Values of lattice parameter a, Fermi velocity and density calculated for crystals of the CsCl type

For 9 crystals of the CsCl type, the lattice parameter a, Fermi velocity and density given below were calculated with PBE+SOC in VASP 6.6.1. Unlike the other columns, the mean atomic mass comes from the formula, not from the calculations.

<table>
<tr><th>crystal</th><th>a (Å)</th><th>mean Fermi velocity (×10⁵ m/s)</th><th>density (g/cm³)</th><th>mean atomic mass (u)</th></tr>
<tr><td>AlCo</td><td>2.8516</td><td>3.07</td><td>6.15</td><td>42.96</td></tr>
<tr><td>AlNi</td><td>2.8935</td><td>7.22</td><td>5.87</td><td>42.84</td></tr>
<tr><td>AlCu</td><td>2.9948</td><td>9.01</td><td>5.60</td><td>45.26</td></tr>
<tr><td>AlRh</td><td>3.0017</td><td>5.40</td><td>7.97</td><td>64.95</td></tr>
<tr><td>VRu</td><td>3.0029</td><td>2.91</td><td>9.32</td><td>76.01</td></tr>
<tr><td>GaRu</td><td>3.0292</td><td>4.53</td><td>10.20</td><td>85.40</td></tr>
<tr><td>TiRu</td><td>3.0808</td><td>7.01</td><td>8.46</td><td>74.47</td></tr>
<tr><td>NbRu</td><td>3.1799</td><td>3.18</td><td>10.02</td><td>96.99</td></tr>
<tr><td>HfRu</td><td>3.2424</td><td>6.81</td><td>13.62</td><td>139.78</td></tr>
</table>

Crystals with a larger lattice parameter a tend to have a higher mean atomic mass as well. One departure from this trend concerns AlNi and AlCo. Although the lattice parameter a of AlNi is larger (2.8935 Å versus 2.8516 Å), its mean atomic mass is lower (42.84 u versus 42.96 u). Crystals that contain ruthenium, 5 in number, average 3.1070 Å in lattice parameter a, while the remainder average 2.9354 Å. The smallest lattice parameter a, 2.8516 Å, belongs to AlCo, and the largest, 3.2424 Å, to HfRu.